The table gives density, formation energy and mean nearest-neighbour distance for 9 crystals of space group Pmm2, calculated with PBEsol in SIESTA 5.4.2.

```
crystal	density (g/cm³)	formation energy (eV/atom)	mean nearest-neighbour distance (Å)
AlGaInAs3	4.826	-0.32	2.510
Li2TaNbO6	5.173	-2.70	1.948
Na2TaNbO6	5.605	-2.72	2.080
BaHf2PbO6	9.289	-3.13	2.190
Ag2AuSn	11.731	0.06	2.876
HfNbW2Si4	10.025	-0.28	2.581
K2TaNbO6	5.856	-2.80	2.125
Ni12Sn3Sb	9.763	-0.16	2.537
LuGaAsP	5.666	-0.50	2.494
```

As a rule, though not in every case, the crystals with a larger mean nearest-neighbour distance also have a higher formation energy. An exception is BaHf2PbO6. Its mean nearest-neighbour distance, 2.190 Å, is larger than that of Li2TaNbO6, 1.948 Å, but its formation energy, −3.13 eV/atom, is lower than the −2.70 eV/atom of Li2TaNbO6. In the series Li2TaNbO6 −2.70 eV/atom, Na2TaNbO6 −2.72 eV/atom, K2TaNbO6 −2.80 eV/atom, one element moves down its group and the formation energy falls each time.